For 7 crystals that contain boron we have calculated the Fermi velocities with r2SCAN, using GPAW, and the results are collected in the following table. The crystal structures had been relaxed beforehand with another method, PBE. The mean atomic mass needs no calculation of this kind, since the formula determines it.

```
crystal  structure  mean atomic mass (u)  mean Fermi velocity (×10⁵ m/s)
BP2N          Pmm2                  21.7                             6.7
CoBC         P-6m2                  27.3                             2.9
FeCoB2        Amm2                  34.1                             2.2
RuBC         P-6m2                  41.3                             5.1
AlBSbP        Pmm2                  47.6                             6.0
InBSbAs       Pmm2                  80.6                             6.3
GaBBi2        P3m1                 124.6                             4.3
```

For the crystals at hand, the mean atomic mass does not follow the Fermi velocity in any recognisable way. The Fermi velocity spans a range from 2.2 ×10⁵ m/s for FeCoB2 up to 6.7 ×10⁵ m/s for BP2N.